Listed here are 7 films that contain selenium together with their band gap and ionisation energy, which were obtained from rev-vdW-DF2 calculations in VASP 6.6.1. All crystal structures were relaxed beforehand with PBEsol.

```
crystal            crystal structure    film  band gap (eV)  ionisation energy (eV)
ScInSe3(11-20)              P6_3/mmc   8.6 Å            1.0                     5.4
SnPbSeS(11-20)                   R3m   4.2 Å            1.3                     4.9
Pb2SeS(11-20)                   R-3m   8.5 Å            1.1                     4.8
Ge4Sn2Te3Se3(010)                 Cm   6.3 Å            0.5                     4.9
ZnSe(110)                zinc blende   6.0 Å            1.9                     5.8
TeSe5(100)                        C2  21.1 Å            0.5                     5.6
Ge3TeSeS(010)                     Cm   7.9 Å            0.7                     5.0
```

On average, crystals that contain tellurium (3 of them) show a band gap of 0.6 eV, and the others one of 1.3 eV. Here the ionisation energy and the band gap appear to be largely unrelated.